# Values of density and volume per atom across crystals that contain carbon

This table holds the density and volume per atom for 7 crystals that contain carbon. None of it is measured: the numbers were computed with optB88-vdW, using CP2K 2026.2. Keep in mind that the mean atomic mass is fixed by the formula and is not an output of the calculations.

```
crystal	structure	mean atomic mass (u)	density (g/cm³)	volume per atom (Å³)
HfVWC3	P-3m1	74.88	11.790	10.5
TaC	rock salt	96.48	14.370	11.1
TaSi2C3	Cm	45.53	6.027	12.5
Hf2C	CdI2 type	123.00	12.474	16.4
Si7C	P-43m	26.08	2.474	17.5
Na2PtC2	P-3m1	53.02	4.769	18.5
GeSnPbC	Pmm2	102.64	6.784	25.1
```

The density ranges from 2.474 g/cm³ for Si7C up to 14.370 g/cm³ for TaC. There is a rough trend in the table: a higher density mostly comes with a higher mean atomic mass. Take HfVWC3 (density 11.790 g/cm³, mean atomic mass 74.88 u) and GeSnPbC (density 6.784 g/cm³, mean atomic mass 102.64 u). The first has the higher density, but its mean atomic mass is lower, which goes against the trend. The volume per atom of GeSnPbC is 25.1 Å³, against 10.5 Å³ for HfVWC3. That is why GeSnPbC is the less dense of the two even though its atoms are heavier, as density is mean atomic mass divided by volume per atom.